**Crystals of three elements and their calculated product of resistivity and mean free path and elastic constant C11**

For this part of the work we calculated the product of resistivity and mean free path and elastic constant C11 of 15 crystals of three elements, using PBEsol as implemented in the unnamed code, and the results are collected in the table below.

<table>
<tr><th>crystal</th><th>structure</th><th>resistivity × mean free path (×10⁻¹⁶ Ω m²)</th><th>C11 (GPa)</th></tr>
<tr><td>TiAl2Ru3</td><td>P4/mmm</td><td>7.6</td><td>374</td></tr>
<tr><td>TaNbC2</td><td>R-3m</td><td>7.9</td><td>611</td></tr>
<tr><td>TaRuN</td><td>P4/nmm</td><td>8.8</td><td>562</td></tr>
<tr><td>MgZn2Cu</td><td>P4/mmm</td><td>9.9</td><td>106</td></tr>
<tr><td>TiGa2Ag</td><td>I-4m2</td><td>10.2</td><td>167</td></tr>
<tr><td>AlMoN2</td><td>P3m1</td><td>10.6</td><td>305</td></tr>
<tr><td>SrGa2Ir3</td><td>P6/mmm</td><td>11.1</td><td>258</td></tr>
<tr><td>InAu2Sn</td><td>P-6m2</td><td>12.3</td><td>107</td></tr>
<tr><td>ZrHfN2</td><td>R3m</td><td>12.5</td><td>315</td></tr>
<tr><td>TiVGe</td><td>I4/mmm</td><td>13.9</td><td>198</td></tr>
<tr><td>TiMoSi</td><td>P3m1</td><td>14.5</td><td>193</td></tr>
<tr><td>TiWC</td><td>I-4m2</td><td>15.1</td><td>507</td></tr>
<tr><td>SrNiGe3</td><td>I4mm</td><td>15.6</td><td>134</td></tr>
<tr><td>Hf2AlN</td><td>R-3m</td><td>16.2</td><td>312</td></tr>
<tr><td>TaVC</td><td>P3m1</td><td>26.1</td><td>472</td></tr>
</table>

Of all the entries, TaNbC2 shows the highest elastic constant C11, namely 611 GPa, and MgZn2Cu the lowest, namely 106 GPa. We see no clear relation between the product of resistivity and mean free path and the elastic constant C11 in this table. InAu2Sn and ZrHfN2 have almost the same product of resistivity and mean free path (12.3 ×10⁻¹⁶ Ω m² and 12.5 ×10⁻¹⁶ Ω m²), yet their elastic constant C11 differs clearly, at 107 GPa and 315 GPa.